# Point defects in crystals that contain carbon: distance to the site's neighbours, change in volume per atom and maximum gap near the Fermi level

Values of distance to the site's neighbours, change in volume per atom and maximum gap near the Fermi level are given for 10 point defects in crystals that contain carbon. All were calculated with r2SCAN in GPAW.

| crystal | crystal structure | defect | mean distance to neighbours (Å) | change in volume (%) | max. gap near the Fermi level (eV) |
|---|---|---|---|---|---|
| GeC | P3m1 | 20% Sb | 2.43 | 16.9 | 0.727 |
| MgAl2C2 | P-3m1 | 25% P | 2.40 | 13.9 | 0.478 |
| ZrSiC2 | R3m | In-doped, cell of 28 atoms | 2.31 | 2.9 | 1.346 |
| Si6Ge5C | Cm | 20% P | 2.30 | −3.1 | 0.472 |
| SiC | wurtzite | As-doped, cell of 36 atoms | 2.22 | 4.4 | 2.404 |
| ZrC | P6_3mc | Sn-doped, cell of 36 atoms | 2.21 | 0.1 | 0.942 |
| Si6GeC5 | P31m | Sn-doped, cell of 36 atoms | 2.18 | 2.1 | 1.756 |
| SiPbC2 | P3m1 | 25% Ga | 2.06 | −5.0 | 0.440 |
| SiGe5C6 | P31m | 6.67% Al | 2.00 | 0.2 | 0.694 |
| Si4GeC5 | Imm2 | 25% B | 1.74 | −6.7 | 1.320 |

Across the table, the change in volume per atom ranges from −6.7 % for Si4GeC5 with 25% B to 16.9 % for GeC with 20% Sb. Crystals with a larger change in volume per atom tend to have a larger distance to the site's neighbours. Against the trend, Sn-doped Si6GeC5, although its change in volume per atom (2.1 %) is larger than that of Si6Ge5C with 20% P (−3.1 %), has a distance to the site's neighbours of 2.18 Å, which is smaller than the 2.30 Å of Si6Ge5C with 20% P. Among the 7 crystals that contain silicon, the change in volume per atom averages −0.7 %. The other crystals average 10.3 %.